This table gives calculated shear modulus, bulk modulus and elastic constant C11 for 15 crystals of three elements. The calculations used SevenNet-0 and were run in SevenNet.

```
crystal      structure  shear modulus (GPa)  bulk modulus (GPa)  C11 (GPa)
MgGa2Se4           I-4                 17.4                  33         46
In5As4P            I-4                 18.4                  44         66
CaPt6B2         P6/mmm                 23.9                 159        219
La2CuS4         I4/mmm                 26.3                  87        154
Ga2Pt8Te        P4/mmm                 26.7                 163        208
KSbO2             R-3m                 28.7                  54        104
AlCuPt            P3m1                 30.0                 153        197
YBiO3            P-3m1                 32.0                 127        200
TiCoSb    half-Heusler                 33.3                 112        166
TaW2Mo           F-43m                 41.6                 275        329
GeSn6C5           P3m1                 44.7                 116        208
ZnFeCo2        Heusler                 51.2                 162        193
Y3GaO6              R3                 57.2                 141        253
TiTaCo6         P4/mmm                 59.6                 198        241
Zr3NbO8           R-3m                 87.8                 218        328
```

Among these crystals, TaW2Mo shows the highest elastic constant C11 (329 GPa), while MgGa2Se4 shows the lowest (46 GPa). Crystals with a higher bulk modulus generally have a higher elastic constant C11 as well. Against this tendency, the elastic constant C11 of Ga2Pt8Te is lower than that of Y3GaO6, 208 GPa as opposed to 253 GPa, even though Ga2Pt8Te has the higher bulk modulus of the two (163 GPa as opposed to 141 GPa). A further exception is ZnFeCo2, whose bulk modulus of 162 GPa is higher than the 116 GPa of GeSn6C5, yet whose elastic constant C11 of 193 GPa is lower than that of GeSn6C5 (208 GPa).